### Table of defect formation energy and maximum shift of a host atom for point defects in crystals that contain bromine

For 9 point defects in crystals that contain bromine, we calculated the defect formation energy and maximum shift of a host atom with rev-vdW-DF2 in VASP, and the results are listed in the table.

| crystal | crystal structure | defect | defect formation energy (eV) | max. shift of a host atom (Å) |
|---|---|---|---|---|
| PtPBr | P3m1 | Br-on-Pt antisite, cell of 27 atoms | 0.956 | 0.57 |
| PbBr2 | P6_3mc | Br-on-Pb antisite, cell of 24 atoms | 0.672 | 0.08 |
| BiBrO | P4/nmm | Br vacancy, cell of 23 atoms | 3.185 | 0.04 |
| CdPbBr4 | P2/m | Cd vacancy, cell of 23 atoms | 3.798 | 0.20 |
| Ru2Br3Cl3 | Amm2 | Ru-on-Cl antisite (site 1 of 2), cell of 32 atoms | 4.697 | 0.79 |
| FeBr3 | R-3 | Fe vacancy, cell of 31 atoms | 0.157 | 0.28 |
| RuBr3 | P6_3/mcm | Ru interstitial, +1.2% biaxial strain in the (0001) plane, cell of 25 atoms | 3.779 | 0.15 |
| NiIBr | R3m | I interstitial, cell of 25 atoms | 1.424 | 2.70 |
| BeBr2 | Ibam | Xe interstitial, cell of 31 atoms | 2.187 | 1.75 |

If we sort the table by maximum shift of a host atom, the I interstitial in NiIBr comes out on top with 2.70 Å and the Br vacancy in BiBrO at the bottom with 0.04 Å. In this table there is no clear relation between maximum shift of a host atom and defect formation energy.

We consider only neutral defects, with energies given for exchange of atoms with the pure elements.